# Computed values of elastic constant C44 and bulk modulus for crystals of space group P4/mmm

This table records the elastic constant C44 and bulk modulus calculated for 15 crystals of space group P4/mmm. The unnamed code was used with PBEsol throughout.

| crystal | C44 (GPa) | bulk modulus (GPa) |
|---|---|---|
| LaSc2S4Br | 7 | 57 |
| In6Rh | 3 | 60 |
| CaGe3Se2S2 | 26 | 65 |
| Li5MoAs2N | 58 | 79 |
| HfVGe2 | 12 | 118 |
| CaPd5Se | 46 | 130 |
| Al5FeCu4 | 102 | 143 |
| Al2NiCu | 118 | 153 |
| Ba2TiFeO6 | 124 | 163 |
| TiTaCu2 | 70 | 175 |
| ZnAgPt2 | 83 | 197 |
| Ti2TaNbRu4 | 88 | 250 |
| NbCrC2 | 146 | 277 |
| ZrNbV2N4 | 107 | 280 |
| WMo3 | 118 | 292 |

- Where the elastic constant C44 was higher, the bulk modulus was usually higher too.
- Al2NiCu and Ti2TaNbRu4 went against this. With an elastic constant C44 of 118 GPa, Al2NiCu exceeded Ti2TaNbRu4, at 88 GPa, yet the bulk modulus of Al2NiCu was 153 GPa and thus lower than the 250 GPa of Ti2TaNbRu4.
- No crystal in the table had a bulk modulus above that of WMo3, which was 292 GPa, or below that of LaSc2S4Br, which was 57 GPa.
- Splitting the table into the 3 crystals that contain niobium and the rest gave mean bulk moduli of 269 GPa and 136 GPa.